**Calculated minimum optical phonon frequency, mean nearest-neighbour distance and Young's modulus across crystals that contain strontium**

Calculations with PET-MAD-S 1.6+D3(BJ) in UPET 0.3.1 supply the minimum optical phonon frequency, mean nearest-neighbour distance and Young's modulus of the 9 crystals that contain strontium gathered in the following table.

```json
[
  {"crystal": "Sr2TaInN4 (C2/m)", "min. optical phonon at Γ (cm⁻¹)": -170.3, "mean nearest-neighbour distance (Å)": 2.27, "Young's modulus (GPa)": 244.26},
  {"crystal": "SrSiAs2 (I-42d)", "min. optical phonon at Γ (cm⁻¹)": 64.8, "mean nearest-neighbour distance (Å)": 2.53, "Young's modulus (GPa)": 56.26},
  {"crystal": "SrCaSbI (P4/mmm)", "min. optical phonon at Γ (cm⁻¹)": 48.4, "mean nearest-neighbour distance (Å)": 3.16, "Young's modulus (GPa)": 60.41},
  {"crystal": "Sr2NbInN4 (C2/m)", "min. optical phonon at Γ (cm⁻¹)": -220.6, "mean nearest-neighbour distance (Å)": 2.28, "Young's modulus (GPa)": 232.39},
  {"crystal": "Rb4SrSe2F2 (P4/mmm)", "min. optical phonon at Γ (cm⁻¹)": -47.4, "mean nearest-neighbour distance (Å)": 2.86, "Young's modulus (GPa)": 17.64},
  {"crystal": "SrCa2AsN (P4/mmm)", "min. optical phonon at Γ (cm⁻¹)": 58.9, "mean nearest-neighbour distance (Å)": 2.59, "Young's modulus (GPa)": 116.92},
  {"crystal": "SrCa2SbN (P4/mmm)", "min. optical phonon at Γ (cm⁻¹)": 84.5, "mean nearest-neighbour distance (Å)": 2.65, "Young's modulus (GPa)": 113.88},
  {"crystal": "BaSr3F8 (R-3m)", "min. optical phonon at Γ (cm⁻¹)": 58.2, "mean nearest-neighbour distance (Å)": 2.50, "Young's modulus (GPa)": 84.87},
  {"crystal": "Sr2InSbN4 (C2/m)", "min. optical phonon at Γ (cm⁻¹)": 105.5, "mean nearest-neighbour distance (Å)": 2.31, "Young's modulus (GPa)": 196.34}
]
```

Crystals with a higher Young's modulus mostly have a smaller mean nearest-neighbour distance. For SrCa2AsN, the Young's modulus of 116.92 GPa exceeds the 84.87 GPa of BaSr3F8, yet its mean nearest-neighbour distance is larger, 2.59 Å against 2.50 Å, contrary to the trend. A further exception is found for SrCa2SbN and SrSiAs2. SrCa2SbN has the higher Young's modulus (113.88 GPa against 56.26 GPa), yet its mean nearest-neighbour distance of 2.65 Å is larger than the 2.53 Å of SrSiAs2. Across the table, the Young's modulus is highest for Sr2TaInN4 (244.26 GPa) and lowest for Rb4SrSe2F2 (17.64 GPa). On average, the Young's modulus is 224.33 GPa for the 3 crystals that contain indium, against 75.00 GPa for the rest.

A negative phonon frequency in the table should be read as an imaginary one. It follows that a structure showing such a frequency is not stable in its present form.